The table lists the gap between filled and empty levels and defect formation energy of 10 point defects in crystals that contain magnesium, calculated with r2SCAN in the unnamed code.

| crystal | crystal structure | defect | gap between filled and empty levels (eV) | defect formation energy (eV) |
|---|---|---|---|---|
| RbMgF3 | cubic perovskite | Mg vacancy, cell of 39 atoms | 0.0 | 13.80 |
| Mg2ZnCdO4 | Cm | Mg vacancy (site 2 of 2), cell of 31 atoms | 0.0 | 8.50 |
| MgSiO3 | R-3 | H interstitial, cell of 41 atoms | 0.0 | 5.27 |
| Mg2Zn3S5 | R3m | Zn vacancy (site 2 of 3), cell of 29 atoms | 0.0 | 4.84 |
| Mg2ZrTiS6 | R3 | Mg-on-Zr antisite, cell of 40 atoms | 0.0 | 4.34 |
| Mg3Pb4Se4S3 | R3m | Pb-on-Mg antisite (site 3 of 3), cell of 42 atoms | 0.7 | 1.70 |
| MgZn2Cd3O6 | P3m1 | O interstitial, cell of 37 atoms | 0.6 | 0.99 |
| Mg2Zn4Te5Se | P3m1 | Zn-on-Mg antisite (site 1 of 2), cell of 36 atoms | 1.3 | 0.93 |
| MgGaInTe4 | I-4 | In-on-Ga antisite, cell of 35 atoms | 1.8 | -0.11 |
| Mg4Hg2Te3Se3 | P3m1 | Mg-on-Hg antisite (next to 4 Te), cell of 48 atoms | 0.2 | -1.82 |

A larger gap between filled and empty levels mostly goes with a lower defect formation energy, though not in every case. The Pb-on-Mg antisite in Mg3Pb4Se4S3 runs against this trend: its gap between filled and empty levels is larger than that of the Mg-on-Hg antisite in Mg4Hg2Te3Se3 (0.7 eV against 0.2 eV), yet its defect formation energy is higher (1.70 eV against -1.82 eV). The 3 crystals that contain tellurium have a mean gap between filled and empty levels of 1.1 eV, the others one of 0.2 eV.

Each defect is neutral, and its energy assumes that atoms are exchanged with the pure elements.